Point defects in crystals that contain silicon: change in volume per atom and distance to the site's neighbours

Here are the change in volume per atom and distance to the site's neighbours for 9 point defects in crystals that contain silicon. All values were calculated with PET-OMAD-S, using UPET 0.3.1.

<table>
<tr><th>crystal</th><th>crystal structure</th><th>defect</th><th>change in volume (%)</th><th>mean distance to neighbours (Å)</th></tr>
<tr><td>Si2GeSn</td><td>R3m</td><td>Ga-doped, cell of 28 atoms</td><td>-1.75</td><td>2.397</td></tr>
<tr><td>Si7Ge</td><td>R3</td><td>P-doped, cell of 32 atoms</td><td>-0.84</td><td>2.333</td></tr>
<tr><td>ZrSi2</td><td>Cmcm</td><td>Zn-doped, +1.2% biaxial strain in the (001) plane, cell of 30 atoms</td><td>0.13</td><td>2.740</td></tr>
<tr><td>SiGe</td><td>R3m</td><td>6.67% Ga</td><td>0.48</td><td>2.408</td></tr>
<tr><td>Si2GeC</td><td>Cm</td><td>11.1% B</td><td>0.61</td><td>1.995</td></tr>
<tr><td>Si4Sn3</td><td>R3m</td><td>12.5% Al</td><td>0.82</td><td>2.611</td></tr>
<tr><td>CoNiSi2</td><td>Pmn2_1</td><td>12.5% Zn</td><td>1.36</td><td>2.514</td></tr>
<tr><td>SrAg2Si2</td><td>I4/mmm</td><td>Ba-doped, cell of 25 atoms</td><td>1.50</td><td>3.369</td></tr>
<tr><td>Pd2Pt2Si3Ge</td><td>Pm</td><td>8.33% Bi, −1.6% biaxial strain in the (001) plane</td><td>2.95</td><td>2.815</td></tr>
</table>

- Pd2Pt2Si3Ge with 8.33% Bi has the largest change in volume per atom in the table, 2.95 %, and Ga-doped Si2GeSn the smallest, -1.75 %.
- As a rule, a larger distance to the site's neighbours goes with a larger change in volume per atom in this table, with some exceptions.
- Ga-doped Si2GeSn and Si2GeC with 11.1% B go against this. The distance to the site's neighbours of Ga-doped Si2GeSn is larger (2.397 Å against 1.995 Å), but its change in volume per atom is smaller than that of Si2GeC with 11.1% B (-1.75 % against 0.61 %).
- Of Zn-doped ZrSi2 and CoNiSi2 with 12.5% Zn, Zn-doped ZrSi2 has the larger distance to the site's neighbours, 2.740 Å to 2.514 Å, and still its change in volume per atom (0.13 %) is smaller than that of CoNiSi2 with 12.5% Zn (1.36 %). So this pair breaks the tendency too.
- Although Ga-doped Si2GeSn and SiGe with 6.67% Ga are close in distance to the site's neighbours (2.397 Å against 2.408 Å), their changes in volume per atom are well apart, at -1.75 % and 0.48 %.